Formation energy and mean nearest-neighbour distance of crystals that contain germanium

Let's look at 15 crystals that contain germanium. We use VASP with PBEsol to calculate their formation energy and mean nearest-neighbour distance, and the table sums them up.

| crystal | formation energy (eV/atom) | mean nearest-neighbour distance (Å) |
|---|---|---|
| Hf2GeO3 (P-6m2) | -2.0990 | 2.263 |
| Co6Pd2Si7Ge (Pm) | -0.5793 | 2.282 |
| Ba2CaGe4PbO12 (I4/mmm) | -2.0511 | 2.073 |
| GeSn4Te2S3 (Cm) | -0.3312 | 2.856 |
| ZnCdGeO4 (Pmma) | -1.4536 | 1.951 |
| Ge2Sn2Te3S (Pmmm) | -0.1809 | 2.928 |
| Ge6O (P-31c) | 0.0545 | 2.331 |
| Ni3Si2Ge (Pm) | -0.4426 | 2.331 |
| PtGe (P-3m1) | -0.1075 | 2.400 |
| CdGeP2 (P-4m2) | -0.0200 | 2.404 |
| Li2Ag4GeSn (P4/nmm) | -0.2174 | 2.767 |
| Hf2GeO6 (I4/mmm) | -2.7318 | 2.137 |
| Si14GeSn (P-42m) | 0.0371 | 2.375 |
| Fe3Ge (P6_3/mmc) | -0.1366 | 2.480 |
| HfGe3O8 (P2) | -2.1950 | 1.878 |

Of all these crystals, HfGe3O8 shows the smallest mean nearest-neighbour distance at 1.878 Å, while Ge2Sn2Te3S reaches 2.928 Å, the largest mean nearest-neighbour distance here. If we compare any two crystals, the one with the higher formation energy most often has the larger mean nearest-neighbour distance as well. Ge6O breaks this: its formation energy is 0.0545 eV/atom against -0.3312 eV/atom for GeSn4Te2S3, so it has the higher formation energy, yet its mean nearest-neighbour distance of 2.331 Å is smaller than the 2.856 Å of GeSn4Te2S3. Si14GeSn and Ge2Sn2Te3S break the pattern too: Si14GeSn has the higher formation energy (0.0371 eV/atom against -0.1809 eV/atom), yet its mean nearest-neighbour distance is smaller, 2.375 Å against 2.928 Å. A calculation like this does not settle whether all these crystals can be made. Some of them exist only on paper.